The table holds density and volume per atom for 10 crystals that contain lithium. The values come from PBEsol calculations run in VASP 6.6.1. The mean atomic mass column follows directly from each formula.

```
crystal          mean atomic mass (u)  density (g/cm³)  volume per atom (Å³)
Li3Rh (Fm-3m)                    30.9              3.9                  13.1
LiBi (P4/mmm)                   108.0              7.7                  23.1
LiF (P3m1)                       13.0              2.2                  10.0
LiTi2P3 (P-3m1)                  32.6              3.4                  15.8
LiH (P1)                          4.0              0.7                   9.1
LiV (CsCl type)                  28.9              3.8                  12.6
K2LiBr3 (P-3m1)                  54.1              3.0                  29.6
LiH3O2 (Imm2)                     7.0              1.6                   7.0
LiPd (WC type)                   56.7              7.0                  13.5
LiHF2 (C2/m)                     11.5              2.3                   8.4
```

Of all entries, K2LiBr3 has the largest volume per atom, at 29.6 Å³, and LiH3O2 the smallest, at 7.0 Å³. The tendency is clear but not strict: a higher mean atomic mass usually means a larger volume per atom. An exception: LiBi, with mean atomic mass 108.0 u, has a volume per atom of 23.1 Å³, while K2LiBr3, with mean atomic mass 54.1 u, has 29.6 Å³. So LiBi has the higher mean atomic mass, but its volume per atom is smaller. The 3 crystals that contain hydrogen have a mean volume per atom of 8.2 Å³, the others one of 16.8 Å³.